Calculated work function and surface energy of films that contain lead

The following table summarizes the work function and surface energy calculated for 11 films that contain lead, where every calculation used PBE in GPAW.

\begin{tabular}{lrrrr}
\hline
crystal & crystal structure & film & work function (eV) & surface energy (J/m²) \\
\hline
K2PbPCl(100) & Cmmm & 6.5 Å & 2.7 & 0.008 \\
InPb(11-20) & R-3m & 10.5 Å & 3.8 & 0.350 \\
Ge2PbC(11-20) & P-6m2 & 7.9 Å & 4.0 & 0.490 \\
PdPb2(101) & I4/mcm & 9.1 Å & 3.9 & 0.492 \\
PbSnS2(11-20) & R-3m & 6.3 Å & 4.0 & 0.494 \\
Cd2CuAuPb2(110) & F222 & 4.8 Å & 4.2 & 0.503 \\
SiPb(10-10) & wurtzite & 7.7 Å & 4.4 & 0.506 \\
CdPtPb(100) & P4/nmm & 11.8 Å & 4.0 & 0.527 \\
SiGe2Pb(11-20) & P3m1 & 10.6 Å & 4.2 & 0.582 \\
PtPb(10-10) & NiAs type & 7.6 Å & 4.0 & 0.638 \\
Hf2SiPb(100) & Pmn2\_1 & 5.9 Å & 4.2 & 1.219 \\
\hline
\end{tabular}

Across the table, the surface energy generally follows the work function: where the work function is larger, the surface energy is usually higher too. This trend does not hold for every pair, however. Of Cd2CuAuPb2(110) and PtPb(10-10), Cd2CuAuPb2(110) has the larger work function (4.2 eV against 4.0 eV), yet its surface energy (0.503 J/m²) is lower than that of PtPb(10-10) (0.638 J/m²). The 3 crystals that contain silicon have a mean surface energy of 0.769 J/m², while the remaining ones average 0.438 J/m².